Table of surface energy and band gap for films with (100) faces that contain magnesium

Calculations with PBE in FLEUR gave the surface energy and band gap of the 6 films with (100) faces that contain magnesium shown below.

```
crystal,crystal structure,film,surface energy (J/m²),band gap (eV)
Li3Mg2(100),C2/m,21.6 Å,0.79,0.0
CaMgH4(100),P2_1/m,17.3 Å,0.71,2.5
MgH2(100),rutile,13.5 Å,0.54,3.4
MgZn(100),Pmmn,9.3 Å,0.64,0.0
MgZnF4(100),Cmmm,16.8 Å,0.45,4.3
Mg2ZnO3(100),C2/m,12.8 Å,0.74,2.4
```

Where the surface energy is higher, the band gap is mostly smaller. An exception is Mg2ZnO3(100). With a higher surface energy than MgZn(100) (0.74 J/m² and 0.64 J/m²), it has the larger band gap (2.4 eV and 0.0 eV).